Values of band gaps for crystals that contain boron

The following 13 crystals that contain boron are shown with band gaps. The calculations used PBE+D3 and were run in CP2K 2026.2. The crystal structures used here were relaxed beforehand with PBEsol. The mean atomic mass comes from the chemical formula, not from the calculations.

| crystal | structure | band gap (eV) | mean atomic mass (u) |
|---|---|---|---|
| CaLuB6C6 | R3m | 0.00 | 25.1 |
| AlBP2 | C2/m | 0.00 | 24.9 |
| BP | wurtzite | 1.02 | 20.9 |
| InBSbAs | Pmm2 | 0.00 | 80.6 |
| GaB3SbN3 | R3m | 2.97 | 33.2 |
| BSbAsP | R3m | 0.00 | 59.6 |
| AlB2N3 | P3m1 | 3.01 | 15.1 |
| BBiAsP | R3m | 0.00 | 81.4 |
| Al2BP3 | I-4m2 | 0.88 | 26.3 |
| Al3BN4 | P-43m | 3.36 | 18.5 |
| AlGaB2N4 | Cm | 3.98 | 21.8 |
| BSbN2 | R3m | 0.00 | 40.1 |
| Al6GaBN8 | F-43m | 3.23 | 22.2 |

Of these crystals, 3 contain gallium. Their mean band gap is 3.39 eV, against 0.83 eV for the others. Where the band gap is larger, the mean atomic mass is mostly lower. GaB3SbN3 and AlBP2 go against this. The band gap of GaB3SbN3 is larger, 2.97 eV against 0.00 eV. Yet its mean atomic mass is higher, 33.2 u against 24.9 u. AlGaB2N4 and AlB2N3 break the tendency too. AlGaB2N4 has the larger band gap, 3.98 eV against 3.01 eV. Yet its mean atomic mass is higher: 21.8 u against 15.1 u.

Measured band gaps are usually larger than those calculated with PBE+D3.